The table below lists the band gap and ionisation energy of 12 films with (110) faces. All values were calculated with PBE+D3 in Quantum ESPRESSO. The atomic positions and cell shapes were taken from an earlier relaxation with PBE.

| crystal | crystal structure | film | band gap (eV) | ionisation energy (eV) |
|---|---|---|---|---|
| SiS2(110) | I-42d | 13.4 Å | 2.5 | 6.77 |
| InSb(110) | – | 9 Å, Sb at the surface | 0.7 | 4.58 |
| AlCuS2(110) | I-42d | 9.4 Å | 1.5 | 5.54 |
| In2SbAs(110) | – | 9 Å, As at the surface | 0.6 | 4.73 |
| SrCa2BiP(110) | – | 9 Å, Bi at the surface | 0.2 | 3.57 |
| BAs(110) | zinc blende | 15.3 Å | 0.3 | 5.08 |
| NaCl(110) | rock salt | 8.0 Å | 4.3 | 6.36 |
| Sr3Ca6BiSb2P3(110) | – | 9 Å, Sb at the surface | 0.3 | 3.56 |
| Cd2As2O7(110) | C2/m | 16.7 Å | 1.8 | 7.24 |
| SiC(110) | zinc blende | 15.5 Å, H-capped | 1.7 | 5.06 |
| InP(110) | zinc blende | 12.6 Å | 1.0 | 5.19 |
| In2SbP(110) | – | 9 Å, P at the surface | 0.5 | 4.87 |

A tendency was apparent for the band gap to be larger in crystals whose ionisation energy was higher. An exception to this tendency was BAs(110): its ionisation energy was higher than that of InSb(110) (5.08 eV against 4.58 eV), yet its band gap was smaller (0.3 eV against 0.7 eV). Another exception involved Cd2As2O7(110) and NaCl(110). Although Cd2As2O7(110) had the higher ionisation energy, at 7.24 eV against 6.36 eV for NaCl(110), its band gap of 1.8 eV was smaller than the 4.3 eV found for NaCl(110).